# The work function and mean nearest-neighbour distance of films that contain silicon

For 6 films that contain silicon we compute the work function and mean nearest-neighbour distance with PBEsol, using VASP 6.6.1, and collect the results in the table below.

| crystal | crystal structure | film | work function (eV) | mean nearest-neighbour distance (Å) |
|---|---|---|---|---|
| NiPdSi2(110) | Pmc2_1 | 8.8 Å | 4.749 | 2.2993 |
| Ni2SiGe(001) | P2_1 | 13.8 Å | 4.594 | 2.3098 |
| Zr2TiWSi4(100) | – | 7 Å, W at the surface | 4.097 | 2.4849 |
| Hf3TaPd3Si2(001) | – | 11 Å, Ta at the surface | 3.872 | 2.5605 |
| CaSi2(11-20) | R-3m | 9.5 Å | 3.713 | 2.5550 |
| Ba3AgPt2Si3(001) | – | 10 Å, Ag at the surface | 2.995 | 2.6292 |

Among these crystals, NiPdSi2(110) has the largest work function, 4.749 eV, and Ba3AgPt2Si3(001) the smallest, 2.995 eV. On the whole, the mean nearest-neighbour distance falls as the work function rises, although the trend admits exceptions. Compare Hf3TaPd3Si2(001) with CaSi2(11-20). The work function of Hf3TaPd3Si2(001) is larger (3.872 eV against 3.713 eV), while its mean nearest-neighbour distance is larger (2.5605 Å against 2.5550 Å).